**Crystals of space group R3m: formation energy, maximum zone-centre phonon frequency without LO shift, volume per atom and minimum optical phonon frequency**

Calculated values of formation energy, maximum zone-centre phonon frequency without LO shift, volume per atom and minimum optical phonon frequency are tabulated for 12 crystals of space group R3m. The method is SevenNet-0 and the program SevenNet 0.13.0.

| crystal | formation energy (eV/atom) | max. phonon at Γ, no LO shift (cm⁻¹) | volume per atom (Å³) | min. optical phonon at Γ (cm⁻¹) |
|---|---|---|---|---|
| ZnPbTeSe | -0.48 | 165 | 34.067 | 27.36 |
| GaIn6As7 | -0.24 | 210 | 28.808 | 21.71 |
| MgPbSeS | -0.90 | 215 | 23.835 | 64.68 |
| Cu3AgPt | 0.03 | 228 | 14.180 | 44.03 |
| Ti5Pt5Si2Ge3 | -0.93 | 265 | 17.601 | 24.36 |
| MgZnCd2Se4 | -0.80 | 271 | 27.562 | 31.11 |
| Zn3CdSeS3 | -0.73 | 277 | 22.463 | 71.26 |
| AlAuTe2 | -0.30 | 308 | 31.275 | 33.89 |
| Ga7Sb2P5 | -0.30 | 340 | 22.917 | 25.52 |
| V2GeC | -0.54 | 512 | 11.983 | 114.06 |
| CaZrO2F2 | -3.49 | 658 | 12.798 | 136.27 |
| ZrSiC2 | -0.11 | 761 | 13.351 | 141.56 |

No consistent trend connects the formation energy with the volume per atom in the table. At 0.03 eV/atom, the formation energy of Cu3AgPt is the highest in the table. That of CaZrO2F2, -3.49 eV/atom, is the lowest.